## A table of crystals that contain aluminium with their effective hole mass and formation energy

Calculations with PBE in CP2K give the effective hole mass and formation energy for the 13 crystals that contain aluminium in the table below. We include the mean atomic mass for reference. It comes from the chemical formula, not from the calculations.

```
crystal             hole mass (mₑ)  formation energy (eV/atom)  mean atomic mass (u)
LuScAl2O6 (P-3m1)             1.15                       -3.23                    37
Al2O3 (C2/m)                  4.27                       -2.99                    20
LiAlO2 (R-3m)                 1.81                       -2.51                    16
Al3BiO6 (Cm)                  2.26                       -2.22                    39
YScAl2N4 (Pmm2)               0.42                       -1.39                    30
Al2GaN3 (Cm)                  0.63                       -1.12                    28
Li2AlInSe4 (I-4)              0.55                       -1.00                    59
YScAlInN4 (Pmm2)              0.63                       -0.99                    41
AlCuS2 (I-42d)                0.73                       -0.87                    39
YAlGa2N4 (Pm)                 2.90                       -0.84                    39
Al3AsP2 (Cm)                  0.38                       -0.61                    36
Al2Ga3As3P2 (Imm2)            0.20                       -0.45                    55
Al5Sb2As3 (R3m)               0.21                       -0.32                    60
```

On the whole, the formation energy is lower where the effective hole mass is larger, although this is a tendency and not a strict rule. YAlGa2N4 and YScAl2N4 go against the tendency. Although the effective hole mass of YAlGa2N4 is larger (2.90 mₑ versus 0.42 mₑ), its formation energy is higher than that of YScAl2N4 (-0.84 eV/atom versus -1.39 eV/atom).